**Computed distance to the site's neighbours and change in volume per atom of point defects in crystals that contain tin**

For 7 point defects in crystals that contain tin, we calculated distance to the site's neighbours and change in volume per atom with PBE as implemented in VASP, and the results are collected below.

```
crystal,crystal structure,defect,mean distance to neighbours (Å),change in volume (%)
Zr2SnC,P6_3/mmc,25% Sc,2.309,0.3
IrSn2,fluorite,25% Pt,2.821,1.1
PtSn,NiAs type,12.5% Ag,2.835,1.3
Sn2SbCl,R-3m,"O-doped, cell of 28 atoms",2.941,0.3
GeSn4C3,P-43m,"B-doped, cell of 32 atoms",2.219,-3.3
Si3Ge4Sn,Amm2,"6.25% Bi, −2.4% biaxial strain in the (010) plane",2.723,2.2
Si3GeSn2N8,Pm,"Al-doped, cell of 28 atoms",1.889,2.3
```

Sorting the table by change in volume per atom does not bring the distance to the site's neighbours into any clear order. The largest change in volume per atom in the table belongs to Al-doped Si3GeSn2N8 (2.3 %), the smallest to B-doped GeSn4C3 (−3.3 %).